# Calculated mean nearest-neighbour distance, formation energy and band gap of crystals that contain nitrogen

The table lists mean nearest-neighbour distance, formation energy and band gap for 8 crystals that contain nitrogen, calculated with PBE in VASP. Unlike the other values, the mean atomic mass follows directly from the formula.

```
crystal     structure  mean nearest-neighbour distance (Å)  mean atomic mass (u)  formation energy (eV/atom)  band gap (eV)
Ga3InSbN3        Pmm2                                 2.13                    61                     −0.0666          0.000
Al2InN3          P3m1                                 1.93                    35                     −0.7848          1.082
Nb3AlGa2N8         Pm                                 1.93                    40                     −0.7165          1.603
Zr5HfN6          C2/m                                 2.27                    60                     −1.7658          0.000
InSn2N       P6_3/mmc                                 2.66                    92                      0.2878          0.000
Cs2Mg3SeN2     P6/mmm                                 2.56                    56                     −0.3180          0.242
Nb3N5            Cmcm                                 1.99                    44                     −0.9044          0.787
InB5N6             Cm                                 1.55                    21                     −0.6616          0.354
```

A larger band gap mostly comes with a lower mean atomic mass. Compare Nb3AlGa2N8 with InB5N6: the band gap of Nb3AlGa2N8 is larger at 1.603 eV (against 0.354 eV), but its mean atomic mass of 40 u is higher than the 21 u of InB5N6. Calculations with PBE usually give band gaps smaller than experiment.